Maximum atomic spin moment and gap between filled and empty levels of fluorine interstitials: calculated values

The table lists the maximum atomic spin moment and gap between filled and empty levels of 8 fluorine interstitials, calculated with PBE in VASP 6.6.1. All calculations used structures previously relaxed with PBEsol.

```
crystal    crystal structure                            defect  max. spin moment of an atom (μB)  gap between filled and empty levels (eV)
K2PtF6                 P-3m1  F interstitial, cell of 28 atoms                             0.398                                     0.481
ScAl2InO6                 R3  F interstitial, cell of 41 atoms                             0.150                                     0.000
SiGeO4                  P2_1  F interstitial, cell of 25 atoms                             0.509                                     0.610
BeSO4                    I-4  F interstitial, cell of 31 atoms                             0.190                                     0.000
ScNb2InO8                 P2  F interstitial, cell of 25 atoms                             0.458                                     1.055
Si3PbO8                   C2  F interstitial, cell of 25 atoms                             0.489                                     0.779
GaF3                    R-3c  F interstitial, cell of 33 atoms                             0.632                                     1.788
SiO2                      P1  F interstitial, cell of 25 atoms                             0.660                                     0.712
```

The maximum atomic spin moment ranged from 0.150 μB for the F interstitial in ScAl2InO6 to 0.660 μB for the F interstitial in SiO2. Across the table, the maximum atomic spin moment and the gap between filled and empty levels mostly increased together. The tendency did not hold for the F interstitial in SiGeO4 compared with the F interstitial in ScNb2InO8: with a larger maximum atomic spin moment (0.509 μB against 0.458 μB), the F interstitial in SiGeO4 had a smaller gap between filled and empty levels, 0.610 eV against 1.055 eV.